Here are 9 crystals of three elements together with their maximum zone-centre phonon frequency without LO shift and band gap. These values are calculated, not measured: the method is PBE+D3(BJ)-ATM, and the program is the unnamed code.

```
crystal                    max. phonon at Γ, no LO shift (cm⁻¹)  band gap (eV)
AlPO4 (I-4)                                              1065.8          5.848
ZrSnO3 (R3m)                                              572.1          2.774
BPO4 (I-4)                                               1083.3          7.365
GaPO4 (I-4)                                              1014.6          4.706
In2SeS (P-3m1)                                            271.3          0.555
Y2InN3 (P-3m1)                                            560.3          1.326
LiScS2 (R-3m)                                             369.7          1.390
ScInN2 (P4/mmm)                                           509.0          0.554
BaSnO3 (cubic perovskite)                                 592.6          0.681
```

Reading down the band gap column, BPO4 has the largest value at 7.365 eV, and ScInN2 has the smallest at 0.554 eV. There is a clear tendency here: where the maximum zone-centre phonon frequency without LO shift is higher, the band gap is usually larger too. An exception appears with BaSnO3 and LiScS2. Although BaSnO3 has the higher maximum zone-centre phonon frequency without LO shift (592.6 cm⁻¹ against 369.7 cm⁻¹), its band gap of 0.681 eV is smaller than the 1.390 eV of LiScS2.